# Calculated maximum shift of a host atom and defect formation energy of point defects in crystals that contain palladium

Listed below are 8 point defects in crystals that contain palladium with their maximum shift of a host atom and defect formation energy. All values were computed with PET-OMat-S using UPET 0.3.1.

| crystal | crystal structure | defect | max. shift of a host atom (Å) | defect formation energy (eV) |
|---|---|---|---|---|
| Pd2BiSb | P-6m2 | Sb-on-Pd antisite, cell of 32 atoms | 0.2 | 1.48 |
| Ni3Pd2 | I4/mmm | Pd-on-Ni antisite (next to 4 Ni and 8 Pd), cell of 25 atoms | 0.1 | 0.08 |
| PdSnS | Pca2_1 | S-on-Pd antisite, cell of 24 atoms | 0.2 | 1.23 |
| PdSb | NiAs type | Pd vacancy, cell of 31 atoms | 0.1 | 0.17 |
| HfPdSi | Pnma | Si interstitial, cell of 25 atoms | 0.4 | 3.89 |
| Pd2Si | Pnma | Pd vacancy (4-fold site), cell of 23 atoms | 0.2 | 1.72 |
| AlPd | CsCl type | Al-on-Pd antisite, cell of 32 atoms | 0.1 | 0.13 |
| FePd | NiAs type | Pd-on-Fe antisite, cell of 36 atoms | 0.1 | -0.37 |

Crystals with a larger maximum shift of a host atom tend to have a higher defect formation energy as well. The defects are neutral. Their energies refer to atoms exchanged with the pure elements.